The table below lists the volume per atom, formation energy and minimum direct gap of 7 crystals that contain antimony, calculated with PBEsol in CP2K.

```
crystal   structure  volume per atom (Å³)  formation energy (eV/atom)  minimum direct gap (eV)
KSb          P2_1/c                 38.41                       -0.41                      0.6
SrSb2O6       P-31m                 15.26                       -1.72                      2.6
CdSb2O6       P-31m                 13.39                       -1.18                      1.0
Al5GaSb6       P3m1                 30.04                       -0.11                      0.5
SnSb2O6       P-31m                 14.93                       -1.19                      1.1
Na3SbS4       I-43m                 22.70                       -0.75                      1.7
Al4Sb3P       P-43m                 27.45                       -0.18                      0.9
```

No crystal here exceeds KSb in volume per atom, and none falls below CdSb2O6, whose value of 13.39 Å³ compares with 38.41 Å³ for KSb. On the whole, the volume per atom follows the formation energy. Where the formation energy is higher, the volume per atom is usually larger too.

Among the crystals that break the pattern are CdSb2O6 and SrSb2O6, where a higher formation energy for CdSb2O6 (-1.18 eV/atom against -1.72 eV/atom) goes with a smaller volume per atom (13.39 Å³ against 15.26 Å³). Averaged over the 3 crystals that contain oxygen, the volume per atom is 14.53 Å³, against 29.65 Å³ for the rest.